Results for crystals that contain copper: formation energy and band gap

The following table contains calculated formation energy and band gap for 15 crystals that contain copper. The calculations were done with r2SCAN+D3(BJ)-ATM in the unnamed plane-wave code.

```
crystal,structure,formation energy (eV/atom),band gap (eV)
AlCu2Ag,P-6m2,0.25,0.0
Cu2AgSn,P-6m2,0.23,0.0
Cu5Ag3,I4/mmm,0.14,0.0
Cu2Ag3,P4/nmm,0.05,0.0
AlCu8,I4/mmm,-0.08,0.0
CuAg3O2,R-3m,-0.24,0.3
Nb2CuIr,Pmm2,-0.25,0.0
GaTlCu2S4,I-42m,-0.56,0.0
Ga4Cu2P2SeS3,C2,-0.64,0.8
CuAsCl4,C2/m,-0.64,0.4
CuBiCl4,C2/m,-0.91,0.8
InCuO2,P3m1,-1.00,0.0
Na2LiCuSe2,P-6m2,-1.02,0.8
Na3CuI4,R-3m,-1.26,2.3
KY2CuS4,Cmcm,-2.02,1.2
```

The formation energy ranges from -2.02 eV/atom for KY2CuS4 to 0.25 eV/atom for AlCu2Ag. As a rule, though with some exceptions, I find a smaller band gap for crystals whose formation energy is higher. For CuAg3O2 and InCuO2, the trend is reversed: CuAg3O2 has the higher formation energy of the two (-0.24 eV/atom and -1.00 eV/atom), but the band gap of CuAg3O2 (0.3 eV) is larger than that of InCuO2 (0.0 eV).